Below are density of states near the Fermi level and work function of 10 films with (100) faces. None of the values is measured. They were computed in SIESTA 5.4.2 with LDA. These calculations start from structures relaxed with PBE.

| crystal | crystal structure | film | DOS within 0.2 eV of the Fermi level (states/eV per atom) | work function (eV) |
|---|---|---|---|---|
| NaMnP(100) | P4/nmm | 7.5 Å | 0.66 | 3.14 |
| Ni2Au(100) | C2/m | 6.5 Å | 1.69 | 5.32 |
| CrGeTe2(100) | Pnnm | 13.6 Å | 0.28 | 4.60 |
| Hf3WO8(100) | Cmmm | 3.4 Å | 1.01 | 6.50 |
| ScZr3Si4(100) | Imm2 | 3.8 Å | 1.02 | 3.68 |
| MnCoAs2(100) | Pmn2_1 | 6.9 Å | 0.72 | 4.80 |
| NiCu2(100) | C2/m | 7.6 Å | 1.04 | 4.32 |
| FeCoNi(100) | I4mm | 6.2 Å | 1.12 | 4.38 |
| Ga5Mo2(100) | P4/mbm | 13.7 Å | 0.56 | 4.52 |
| MoP2(100) | C2/m | 3.7 Å | 0.65 | 4.73 |

The work function spans from 3.14 eV for NaMnP(100) to 6.50 eV for Hf3WO8(100). In this set, the density of states near the Fermi level does not follow the work function in any clear way.